We calculate the volume per atom, net spin moment per atom and formation energy of 11 crystals of space group P-3m1 with PBEsol, using VASP, and collect the results in the table below. The column with the mean atomic mass follows from the formula and does not depend on the calculations.

\begin{tabular}{lrrrr}
\hline
crystal & volume per atom (Å³) & net moment per atom (μB) & formation energy (eV/atom) & mean atomic mass (u) \\
\hline
Mn2CdSiO6 & 10.857 & 0.80 & -1.529 & 35 \\
Mn2CoNiSi2 & 11.010 & 0.79 & -0.492 & 47 \\
AlFe2Co3 & 11.087 & 1.60 & -0.237 & 53 \\
ScMn2InO6 & 11.189 & 0.74 & -2.173 & 37 \\
FeNi4Pd & 11.362 & 0.90 & 0.057 & 66 \\
TiAl2Co3 & 11.696 & 0.15 & -0.626 & 46 \\
Mn4Sn2CN & 12.144 & 0.83 & -0.093 & 60 \\
FePd & 13.268 & 1.57 & 0.062 & 81 \\
Mn2ZnTe3 & 22.046 & 1.36 & -0.035 & 93 \\
MnZnTe2 & 22.806 & 1.14 & -0.047 & 94 \\
V2Ge2Te5 & 24.792 & 0.46 & -0.095 & 98 \\
\hline
\end{tabular}

As the volume per atom rises, the mean atomic mass tends to rise too. ScMn2InO6 does not fit this tendency: its volume per atom is larger than that of Mn2CoNiSi2 (11.189 Å³ against 11.010 Å³), yet its mean atomic mass is lower, 37 u against 47 u.

TiAl2Co3 and AlFe2Co3 also break the trend: TiAl2Co3 has the larger volume per atom (11.696 Å³ against 11.087 Å³), yet its mean atomic mass is lower (46 u against 53 u). The mean volume per atom is 23.215 Å³ for the 3 crystals that contain tellurium and 11.577 Å³ for the rest.